Calculations with PBE in Quantum ESPRESSO were carried out for 6 films with (100) faces that contain oxygen. The table gives the resulting net spin moment per atom, mean nearest-neighbour distance and band gap.

| crystal | crystal structure | film | net moment per atom (μB) | mean nearest-neighbour distance (Å) | band gap (eV) |
|---|---|---|---|---|---|
| Sr2CoReO6(100) | I4/m | 5.6 Å | 0.2 | 1.922 | 0.0 |
| VWO4(100) | Cmmm | 10.0 Å | 0.3 | 1.904 | 0.0 |
| TaCrO4(100) | Cmmm | 6.5 Å | 0.5 | 1.892 | 0.0 |
| TiNbO4(100) | I-4m2 | 7.8 Å | 0.0 | 1.888 | 0.0 |
| TiVO4(100) | I-4m2 | 5.7 Å | 0.1 | 1.847 | 0.0 |
| VO2(100) | rutile | 9.2 Å | 0.3 | 1.840 | 0.0 |

Within this set, the mean nearest-neighbour distance shows no evident dependence on the net spin moment per atom.